Recorded below are the maximum atomic spin moment and maximum gap near the Fermi level of 12 point defects in crystals that contain oxygen. Every value was calculated with PBE using CP2K 2026.2. Before these calculations, all structures were relaxed with r2SCAN.

```
crystal     crystal structure                                      defect  max. spin moment of an atom (μB)  max. gap near the Fermi level (eV)
SrCaO2                   R-3m                   P-doped, cell of 28 atoms                               0.8                                1.96
K2MoO4                 spinel                                       25% V                               0.3                                3.85
SiGe3O8                    C2                  Al-doped, cell of 24 atoms                               0.2                                3.96
Cs4AgAu3O4               Fmm2                  Pb-doped, cell of 36 atoms                               0.7                                1.00
Ta3VO10                    Pm                                        5% N                               0.9                                0.59
YScSiO5                    C2                  Cl-doped, cell of 32 atoms                               0.5                                4.04
Mg2Hf3O8               P6_3mc                Hf vacancy, cell of 25 atoms                               0.0                                4.12
Al2SiO5                  Pnma                  Cr-doped, cell of 32 atoms                               1.9                                1.45
KNbO3                     R3m                  Zr-doped, cell of 35 atoms                               0.1                                2.15
HfGe2SnO8                 I-4  Ge vacancy (site 1 of 2), cell of 23 atoms                               0.8                                1.78
Sr2ZnMoO6                I4/m                Sr vacancy, cell of 29 atoms                               0.0                                2.33
Na3LiAl4O8                 C2  Na vacancy (site 2 of 2), cell of 31 atoms                               0.1                                4.04
```

The Hf vacancy in Mg2Hf3O8 shows the largest maximum gap near the Fermi level in the table (4.12 eV), Ta3VO10 with 5% N the smallest (0.59 eV). Sorting the table by maximum gap near the Fermi level shows the maximum atomic spin moment decreasing for the most part. Cl-doped YScSiO5 and Zr-doped KNbO3 do not fit the pattern. With 4.04 eV, Cl-doped YScSiO5 has a larger maximum gap near the Fermi level than Zr-doped KNbO3 with 2.15 eV, yet the maximum atomic spin moment of Cl-doped YScSiO5 (0.5 μB) is larger than that of Zr-doped KNbO3 (0.1 μB). Another exception is found for Al-doped SiGe3O8 and the Sr vacancy in Sr2ZnMoO6. The maximum gap near the Fermi level of Al-doped SiGe3O8 (3.96 eV) is larger than that of the Sr vacancy in Sr2ZnMoO6 (2.33 eV), whereas the maximum atomic spin moment of Al-doped SiGe3O8, at 0.2 μB, is larger than the 0.0 μB obtained for the Sr vacancy in Sr2ZnMoO6.